**Calculated volume per atom, effective hole mass and effective electron mass for crystals that contain mercury**

Calculations with PBEsol in the unnamed code were carried out for 20 crystals that contain mercury, and the resulting volume per atom, effective hole mass and effective electron mass are tabulated below.

| crystal | structure | volume per atom (Å³) | hole mass (mₑ) | electron mass (mₑ) |
|---|---|---|---|---|
| MgHgTe2 | I-42d | 33.899 | 0.195 | 0.080 |
| Mg2ZnHgS4 | Cm | 20.623 | 0.757 | 0.391 |
| ZnCd2HgS4 | Cm | 21.879 | 0.538 | 0.097 |
| Mg2CdHg2Te5 | C222_1 | 33.952 | 0.160 | 0.062 |
| AlGaHgSe4 | I-4 | 25.321 | 0.288 | 0.137 |
| AgHgAsS3 | Cc | 21.435 | 0.835 | 0.635 |
| Na4HgAs2 | R-3m | 27.912 | 0.584 | 0.168 |
| MgCdHg3S5 | Imm2 | 24.623 | 0.151 | 0.057 |
| MgCd2HgS4 | I-42m | 24.271 | 0.399 | 0.139 |
| Zn2CdHgSeS3 | Pm | 22.759 | 0.184 | 0.073 |
| Li2HgSiSe4 | I-42m | 23.506 | 1.270 | 0.163 |
| MgCd2Hg3S6 | Cm | 24.640 | 0.149 | 0.053 |
| MgZnHgTe3 | C222 | 31.794 | 0.172 | 0.072 |
| Cd4HgS5 | I-4 | 24.827 | 0.213 | 0.083 |
| Cu2HgSiSeS3 | Cm | 19.531 | 0.279 | 0.103 |
| MgZnCd6Hg2Se10 | P1 | 27.419 | 0.111 | 0.039 |
| MgCd3HgSe5 | Cm | 27.854 | 0.142 | 0.051 |
| Mg3Zn2HgO6 | C2 | 12.611 | 0.619 | 0.208 |
| Mg2Zn2HgSe5 | I-4m2 | 25.068 | 0.297 | 0.104 |
| ZnCd3HgTe5 | Cm | 32.864 | 0.092 | 0.037 |

Crystals with a larger effective hole mass tend to have a larger effective electron mass as well. This does not hold for ZnCd2HgS4 and AlGaHgSe4. The effective hole mass of ZnCd2HgS4 is larger, 0.538 mₑ against 0.288 mₑ, while its effective electron mass is smaller, 0.097 mₑ against 0.137 mₑ. The largest effective electron mass in the table is found for AgHgAsS3 (0.635 mₑ), the smallest for ZnCd3HgTe5 (0.037 mₑ).